# Table of volume per atom and density for elemental crystals

The values in the table are computed ones: the volume per atom and density of 17 elemental crystals, from RPBE+D4 runs in VASP.

```
crystal,structure,volume per atom (Å³),density (g/cm³)
Sb,Pm-3m,28.20,7.2
Mo,bcc,15.37,10.4
Hf,bcc,22.36,13.3
Hf,fcc,22.52,13.2
Pd,hcp,14.97,11.8
Co,P-3m1,10.52,9.3
Ga,Pm-3m,18.35,6.3
Ir,hcp,14.06,22.7
Mg,hcp,23.25,1.7
Pt,bcc,15.22,21.3
Sb,R-3m,28.79,7.0
Ni,bcc,10.61,9.2
C,P6_3/mmc,5.59,3.6
Pd,bcc,15.01,11.8
Re,P6_3/mmc,14.58,21.2
Os,hcp,13.95,22.6
C,diamond,5.59,3.6
```

- With nearly equal volume per atom (15.22 Å³ and 15.01 Å³), Pt and Pd (bcc) still end up with quite different values of the density, 21.3 g/cm³ and 11.8 g/cm³.
- Knowing the volume per atom of a crystal in this table tells you little about its density.
- Keep in mind that density is simply the mean atomic mass over the volume per atom. If the mass is in u and the volume in Å³, a factor of 1.6605 converts the result to g/cm³.